### Calculated band gaps of crystals of three elements

Listed in the table are the band gaps of 7 crystals of three elements, computed with LDA using the Quantum ESPRESSO code. Keep in mind that a different method, r2SCAN+D3(BJ), was used to relax the crystal structures before these calculations were done. Do not mistake the mean atomic mass for a computed property, because it comes straight from the formula of each crystal.

| crystal | structure | band gap (eV) | mean atomic mass (u) |
|---|---|---|---|
| GeSnSe4 | P2/m | 0.0 | 84.54 |
| W2Te3S | Pm | 0.0 | 130.42 |
| MoTeSe | P-3m1 | 0.4 | 100.84 |
| B2PN | Cmm2 | 0.7 | 16.65 |
| H2C7S6 | P-1 | 0.9 | 18.56 |
| Mg3I5Cl | P31m | 3.4 | 82.54 |
| GaB5N6 | P-62m | 3.7 | 17.32 |

A larger band gap and a lower mean atomic mass tend to go together in these crystals, even if not every crystal fits the pattern. Not every pair follows this pattern. Compare Mg3I5Cl and B2PN: Mg3I5Cl has the larger band gap, 3.4 eV to 0.7 eV, and still its mean atomic mass, 82.54 u, is higher than the 16.65 u of B2PN.